**Calculated layer spacing, density of states near the Fermi level and mean nearest-neighbour distance for sheets that contain tellurium**

I calculated the layer spacing, density of states near the Fermi level and mean nearest-neighbour distance of 7 sheets that contain tellurium with PBE+D3(BJ) in the unnamed code, and the table below lists the results.

| crystal | form | layer spacing (Å) | DOS within 0.2 eV of the Fermi level (states/eV per atom) | mean nearest-neighbour distance (Å) |
|---|---|---|---|---|
| ZrTeSe | 2 layers | 6.363 | 0.25 | 2.75 |
| HfTe2 | 2 layers | 6.621 | 0.27 | 2.88 |
| WMo3Te6Se2 | 2 layers | 13.200 | 0.29 | 2.66 |
| Pt3Te2Se4 | 2 layers | 14.689 | 0.30 | 2.58 |
| TiPtTe2Se2 | 2 layers | 11.187 | 0.39 | 2.61 |
| In2Te3 | parallel, Te over Te | 10.771 | 0.42 | 2.93 |
| TiTe2 | 2 layers | 6.465 | 0.47 | 2.75 |

Knowing the layer spacing of a crystal in this table tells me little about its density of states near the Fermi level. A similar layer spacing does not mean a similar density of states near the Fermi level here: ZrTeSe has 6.363 Å and 0.25 states/eV per atom, TiTe2 has 6.465 Å and 0.47 states/eV per atom.